Computed volume per atom, formation energy and Drude plasma energy across crystals that contain silver

For 18 crystals that contain silver we calculated the volume per atom, formation energy and Drude plasma energy with PBE in VASP 6.6.1, and the results are in the table below.

| crystal | volume per atom (Å³) | formation energy (eV/atom) | Drude plasma energy (eV) |
|---|---|---|---|
| AlAg (WC type) | 16.90 | -0.05 | 7.0 |
| Co2AgRu (P3m1) | 13.43 | 0.30 | 5.2 |
| TiAl2Ag (R3m) | 16.80 | -0.07 | 3.6 |
| CaAg3 (Cu3Au type) | 21.30 | -0.15 | 7.3 |
| Mg2CdAg3 (P-3m1) | 18.75 | -0.20 | 7.7 |
| Ag3Ir (Cu3Au type) | 16.76 | 0.41 | 5.5 |
| NiCu2Ag (P4mm) | 13.14 | 0.11 | 5.7 |
| TiAgRuW (P4mm) | 16.24 | 0.04 | 3.5 |
| ScAg2 (I4/mmm) | 19.03 | -0.31 | 4.3 |
| AgIr3 (Cu3Au type) | 15.17 | 0.47 | 6.2 |
| CoAgRu2 (Pmmm) | 14.15 | 0.48 | 5.2 |
| CuAgSn2 (P-3m1) | 21.64 | 0.00 | 7.3 |
| NiCu2Ag (P4/mmm) | 13.12 | 0.13 | 5.7 |
| Ag2PdSn (Heusler) | 18.42 | -0.08 | 6.7 |
| Li2AlAg (F-43m) | 15.67 | -0.26 | 7.5 |
| In3Ag (P-6m2) | 24.57 | 0.03 | 8.1 |
| Ca3Ag (Cu3Au type) | 32.44 | -0.05 | 3.0 |
| Al3NiAg (P3m1) | 15.81 | -0.30 | 5.4 |

In terms of Drude plasma energy, Ca3Ag sits at the low end with 3.0 eV and In3Ag at the high end with 8.1 eV. We see no clear connection between the volume per atom and the Drude plasma energy here. Crystals that contain ruthenium (3 of them) have a mean Drude plasma energy of 4.6 eV, compared with 6.1 eV for the others. The volume per atom hardly differs between Mg2CdAg3 (18.75 Å³) and ScAg2 (19.03 Å³). The Drude plasma energy does, though: 7.7 eV for Mg2CdAg3, 4.3 eV for ScAg2.